Computed effective hole mass, band gap and effective electron mass for crystals of space group P3m1 that contain oxygen

I computed the effective hole mass, band gap and effective electron mass for 7 crystals of space group P3m1 that contain oxygen with r2SCAN, using VASP, and collect the results in the following table. All structures were first relaxed with PBE, and I used them as they were. Unlike the other columns, the mean atomic mass comes from the formula and not from any calculation.

| crystal | hole mass (mₑ) | band gap (eV) | mean atomic mass (u) | electron mass (mₑ) |
|---|---|---|---|---|
| LaScO3 | 1.918 | 3.913 | 46.37 | 0.999 |
| GdScO3 | 0.989 | 3.871 | 50.04 | 1.023 |
| Ba2SrTi3O9 | 1.415 | 2.773 | 43.32 | 1.376 |
| MgZn3O4 | 0.900 | 1.539 | 35.56 | 0.240 |
| La3FeO6 | 2.879 | 1.387 | 56.86 | 6.707 |
| ZnSnO2 | 0.805 | 0.690 | 54.02 | 0.598 |
| MgZn2SnO4 | 0.955 | 0.405 | 42.22 | 0.493 |

In most cases, the crystal with the larger effective electron mass also has the larger effective hole mass. Not every pair follows this. For GdScO3 the effective electron mass is 1.023 mₑ and for LaScO3 it is 0.999 mₑ, so GdScO3 has the larger effective electron mass, yet the effective hole mass of GdScO3, 0.989 mₑ, is smaller than that of LaScO3, 1.918 mₑ.

Averaged over the 3 crystals that contain zinc, the effective hole mass is 0.887 mₑ. The remaining crystals average 1.800 mₑ. In this table La3FeO6 has the largest effective hole mass, 2.879 mₑ, and ZnSnO2 the smallest, 0.805 mₑ.